# Calculated change in volume per atom and distance to the site's neighbours for point defects in crystals that contain tungsten

Calculations with PET-OMat-S in UPET 0.3.1 give the change in volume per atom and distance to the site's neighbours of the 8 point defects in crystals that contain tungsten shown in the table.

| crystal | crystal structure | defect | change in volume (%) | mean distance to neighbours (Å) |
|---|---|---|---|---|
| WMoSi4 | Imma | Ge-doped, cell of 36 atoms | 0.501 | 2.66 |
| W3Si4Ge2 | I4/mmm | 25% Al | -0.130 | 2.68 |
| V3WC4 | Pm-3m | 12.5% B | 0.831 | 2.16 |
| WSnO5 | Cm | Hf-doped, cell of 42 atoms | 0.025 | 2.07 |
| W4Si5Ge3 | Amm2 | 25% Mo | -0.126 | 2.66 |
| CaWO4 | I4_1/a | 12.5% Bi | 0.416 | 2.47 |
| WB2 | P6_3/mmc | 3.12% Al | 2.599 | 1.92 |
| WMoC2 | Pmm2 | 6.25% P | 2.515 | 2.32 |

As a rule, though not without exception, a crystal with a larger change in volume per atom has a smaller distance to the site's neighbours. The trend does not hold for every pair. Ge-doped WMoSi4 has the larger change in volume per atom (0.501 % against 0.025 %), yet its distance to the site's neighbours is larger than that of Hf-doped WSnO5 (2.66 Å against 2.07 Å). Of all entries, W3Si4Ge2 with 25% Al has the largest distance to the site's neighbours (2.68 Å) and WB2 with 3.12% Al the smallest (1.92 Å). For the 3 entries that contain silicon, the distance to the site's neighbours averages 2.67 Å. For all other entries it averages 2.19 Å.